### Crystals of space group Immm: computed density of states near the Fermi level and Fermi velocity

We look at 10 crystals of space group Immm in this table. The density of states near the Fermi level and Fermi velocity were calculated with PBEsol, using ABINIT 10.8.3. The column for mean atomic mass needs no calculation. The formula gives it directly.

<table>
<tr><th>crystal</th><th>mean atomic mass (u)</th><th>DOS within 0.2 eV of the Fermi level (states/eV per atom)</th><th>mean Fermi velocity (×10⁵ m/s)</th></tr>
<tr><td>TiVSi2</td><td>39</td><td>0.63</td><td>4.12</td></tr>
<tr><td>ZrVSi2</td><td>50</td><td>0.56</td><td>4.64</td></tr>
<tr><td>NbVSi2</td><td>50</td><td>0.62</td><td>5.35</td></tr>
<tr><td>TiTaSi2</td><td>71</td><td>0.48</td><td>5.53</td></tr>
<tr><td>TaVSi2</td><td>72</td><td>0.58</td><td>5.49</td></tr>
<tr><td>ZrTaSi2</td><td>82</td><td>0.46</td><td>6.21</td></tr>
<tr><td>TaNbSi2</td><td>83</td><td>0.47</td><td>7.52</td></tr>
<tr><td>HfTaSi2</td><td>104</td><td>0.41</td><td>6.53</td></tr>
<tr><td>TaPd2</td><td>131</td><td>0.58</td><td>5.29</td></tr>
<tr><td>InBi</td><td>162</td><td>0.44</td><td>11.51</td></tr>
</table>

In most cases a higher density of states near the Fermi level goes with a lower Fermi velocity. NbVSi2 and ZrVSi2 break the pattern. NbVSi2 has the higher density of states near the Fermi level, at 0.62 states/eV per atom against 0.56 states/eV per atom. Its Fermi velocity, 5.35 ×10⁵ m/s, is higher than the 4.64 ×10⁵ m/s of ZrVSi2. The highest density of states near the Fermi level belongs to TiVSi2 (0.63 states/eV per atom). The lowest density of states near the Fermi level belongs to HfTaSi2 (0.41 states/eV per atom).